### A table of work function, density of states near the Fermi level, mean nearest-neighbour distance and surface energy for films that contain lithium

Using GPAW at the LDA level, the work function, density of states near the Fermi level, mean nearest-neighbour distance and surface energy were worked out for 6 films that contain lithium, as the table shows.

| crystal | crystal structure | film | work function (eV) | DOS within 0.2 eV of the Fermi level (states/eV per atom) | mean nearest-neighbour distance (Å) | surface energy (J/m²) |
|---|---|---|---|---|---|---|
| LiZn(001) | Fd-3m | 4.5 Å | 3.46 | 0.41 | 2.619 | 1.01 |
| LiCd(001) | Fd-3m | 11.3 Å | 3.59 | 0.33 | 2.778 | 0.92 |
| LiMg2Sn(010) | Cm | 5.0 Å | 3.63 | 0.50 | 2.910 | 0.67 |
| Li3Sb(111) | Cu3Au type | 11.8 Å | 4.10 | 0.41 | 2.847 | 0.49 |
| LiZrSiP(100) | P4/nmm | 7.1 Å | 4.24 | 0.43 | 2.427 | 2.10 |
| LiFeS2(10-10) | P-3m1 | 11.6 Å | 4.97 | 0.51 | 2.252 | 0.57 |

No crystal in the table exceeded the work function of LiFeS2(10-10), which came to 4.97 eV, and none fell below the 3.46 eV of LiZn(001). Broadly, the crystals with the higher densities of states near the Fermi level were also those with the larger work functions. Not every pair followed this tendency. LiZn(001) had the higher density of states near the Fermi level (0.41 states/eV per atom against 0.33 states/eV per atom for LiCd(001)), yet its work function was smaller: 3.46 eV against 3.59 eV.